## Calculated effective electron mass, formation energy and mean nearest-neighbour distance of crystals of space group P-4m2

Listed here are the effective electron mass, formation energy and mean nearest-neighbour distance of 16 crystals of space group P-4m2, each value calculated with r2SCAN in VASP 6.6.1.

| crystal | electron mass (mₑ) | formation energy (eV/atom) | mean nearest-neighbour distance (Å) |
|---|---|---|---|
| ZrHf3O8 | 1.07 | -3.85 | 2.057 |
| TaBiO4 | 0.87 | -2.16 | 2.129 |
| LaTaO4 | 0.85 | -3.20 | 2.159 |
| Zr2NiPtGe2 | 0.75 | -0.98 | 2.574 |
| Si3SnO8 | 0.75 | -2.58 | 1.629 |
| BaLiCuO2 | 0.49 | -1.84 | 1.978 |
| ZrSnS4 | 0.44 | -1.12 | 2.561 |
| AlBP2 | 0.44 | -0.34 | 2.120 |
| SiSn3O8 | 0.39 | -1.74 | 1.783 |
| YCuS2 | 0.32 | -1.41 | 2.426 |
| MgZn2PbTe4 | 0.26 | -0.57 | 2.748 |
| GaAlAs2 | 0.16 | -0.54 | 2.455 |
| YGaAs2 | 0.16 | -0.70 | 2.580 |
| Al2GaInSb4 | 0.13 | -0.24 | 2.695 |
| Cd2TeSe | 0.09 | -0.64 | 2.719 |
| CuInS2 | 0.08 | -0.65 | 2.357 |

The formation energy and the effective electron mass tend to move in opposite directions, with some exceptions. The tendency does not hold for AlBP2 and YGaAs2. The formation energy of AlBP2 is higher (-0.34 eV/atom against -0.70 eV/atom), but its effective electron mass (0.44 mₑ) is larger than that of YGaAs2 (0.16 mₑ). The tendency likewise fails for Zr2NiPtGe2 and SiSn3O8. With -0.98 eV/atom, Zr2NiPtGe2 has the higher formation energy of the two (SiSn3O8: -1.74 eV/atom), and still its effective electron mass of 0.75 mₑ is larger than the 0.39 mₑ of SiSn3O8. The effective electron mass ranges from 0.08 mₑ for CuInS2 to 1.07 mₑ for ZrHf3O8. I split the table into the 6 crystals that contain oxygen and the others. The mean effective electron mass is 0.74 mₑ for the first group and 0.28 mₑ for the second.